### Values of mean nearest-neighbour distance, elastic constant C33 and elastic constant C13 in crystals that contain strontium

The following table gives calculated mean nearest-neighbour distance, elastic constant C33 and elastic constant C13 for 10 crystals that contain strontium. The calculations used PET-OMat-S as implemented in UPET.

```
crystal             mean nearest-neighbour distance (Å)  C33 (GPa)  C13 (GPa)
SrPbP (P-6m2)                                      3.07         64       4.78
K5Sr2Bi3 (I4/mmm)                                  3.64         22       8.51
NaSrP (P4/nmm)                                     2.82         41      12.53
SrMg2SnH8 (P-3m1)                                  1.92         53      18.60
SrMgGe (P-6m2)                                     2.96         28      22.61
SrMnFeAsO6 (R3)                                    1.95        139      38.74
SrIn2Si2 (I4/mmm)                                  2.79         54      40.79
BaSrPt2AsP (P-3m1)                                 2.76         92      42.11
Sr3VMnO8 (R3m)                                     1.90        179      56.92
BaSrZr2O6 (P4/mmm)                                 2.27        295      75.94
```

The elastic constant C13 ranges from 4.78 GPa for SrPbP to 75.94 GPa for BaSrZr2O6. On the whole, the elastic constant C33 increases with the elastic constant C13, though the trend admits exceptions.

One departure from the trend concerns SrMgGe and SrPbP. The elastic constant C13 is 22.61 GPa for SrMgGe and 4.78 GPa for SrPbP, while the elastic constant C33 is 28 GPa and 64 GPa respectively, so the elastic constant C33 of SrMgGe is lower. The mean elastic constant C13 is 57.20 GPa for the 3 crystals that contain oxygen and 21.42 GPa for all other crystals in the table.